The outward shift of the neighbours, defect formation energy and maximum shift of a host atom of the 11 point defects in crystals that contain strontium in the following table are calculated values, obtained with PET-OMat-S+D3(BJ) as implemented in UPET.

| crystal | crystal structure | defect | mean outward shift of neighbours (Å) | defect formation energy (eV) | max. shift of a host atom (Å) |
|---|---|---|---|---|---|
| SrMg2As2 | P-3m1 | As vacancy, −3% biaxial strain in the (0001) plane, cell of 29 atoms | -0.114 | 3.227 | 0.2 |
| SrLuCuS3 | Cmcm | Lu vacancy, cell of 35 atoms | 0.048 | 7.713 | 0.2 |
| Sr2Li2TeC | Pmn2_1 | Li vacancy (11-fold site), cell of 23 atoms | 0.202 | 1.195 | 0.2 |
| Sr2FeH6 | Fm-3m | Fe vacancy, cell of 35 atoms | 0.398 | 3.721 | 0.4 |
| SrLiTiH6 | F-43m | Ti vacancy, cell of 35 atoms | 0.222 | 4.668 | 0.5 |
| SrTiO3 | cubic perovskite | Ti-on-Sr antisite, cell of 40 atoms | -0.052 | 5.069 | 0.1 |
| Na2Sr2CS | P-6 | Na vacancy (6-fold site), cell of 35 atoms | -0.001 | 0.360 | 0.3 |
| SrHfCu10 | P6/mmm | Cu vacancy (site 1 of 3), cell of 35 atoms | -0.123 | 1.374 | 0.1 |
| Sr3GaN3 | P6_3/m | N vacancy, cell of 27 atoms | -0.108 | 1.497 | 0.2 |
| Sr4CaCl10 | Immm | Ca-on-Sr antisite (site 2 of 2), cell of 30 atoms | -0.069 | 0.475 | 0.1 |
| Sr3GaP3 | Cmce | Sr vacancy (8-fold site), cell of 27 atoms | 0.000 | 4.341 | 0.3 |

Of all the crystals in the table, the Fe vacancy in Sr2FeH6 shows the largest outward shift of the neighbours (0.398 Å) and the Cu vacancy in SrHfCu10 the smallest (-0.123 Å). The outward shift of the neighbours and the maximum shift of a host atom tend to rise together: where the outward shift of the neighbours is larger, the maximum shift of a host atom is mostly larger too. The tendency does not hold for every pair. The Li vacancy in Sr2Li2TeC has the larger outward shift of the neighbours (0.202 Å against -0.001 Å for the Na vacancy in Na2Sr2CS), yet its maximum shift of a host atom of 0.2 Å is smaller than that of the Na vacancy in Na2Sr2CS, at 0.3 Å. The defects are neutral, and their energies refer to atoms exchanged with the pure elements.